Here we look at 9 crystals of space group P3m1. For each one, the maximum zone-centre phonon frequency without LO shift, elastic constant C11, volume per atom and minimum optical phonon frequency were computed with PBE+D3(BJ), using VASP 6.6.1, and the results are collected in the table.

| crystal | max. phonon at Γ, no LO shift (cm⁻¹) | C11 (GPa) | volume per atom (Å³) | min. optical phonon at Γ (cm⁻¹) |
|---|---|---|---|---|
| Pb2I3Br | 129.52 | 25.3 | 40.26 | 16.5 |
| HfPI | 306.08 | 100.8 | 26.06 | 80.8 |
| GaTlSeS | 284.18 | 69.5 | 26.03 | 18.1 |
| Ti2Te3Se | 292.50 | 70.4 | 24.79 | 22.1 |
| Zr2SeS3 | 336.68 | 130.0 | 22.43 | 31.6 |
| Al4SeS3 | 491.93 | 107.0 | 22.15 | 26.2 |
| BeCdSeS | 524.08 | 83.6 | 20.48 | 68.2 |
| SiSeS | 515.94 | 182.9 | 19.29 | 177.6 |
| Re2SeS3 | 371.10 | 104.9 | 17.39 | 29.0 |

Sort the rows by maximum zone-centre phonon frequency without LO shift and the volume per atom mostly drops as you go, so a higher maximum zone-centre phonon frequency without LO shift usually means a smaller volume per atom. BeCdSeS and Re2SeS3 run against this tendency. BeCdSeS has the higher maximum zone-centre phonon frequency without LO shift of the two (524.08 cm⁻¹ and 371.10 cm⁻¹), while its volume per atom is larger (20.48 Å³ and 17.39 Å³). Start by finding the ends of the range. Pb2I3Br has the largest volume per atom in the table, 40.26 Å³, and Re2SeS3 has the smallest volume per atom, 17.39 Å³.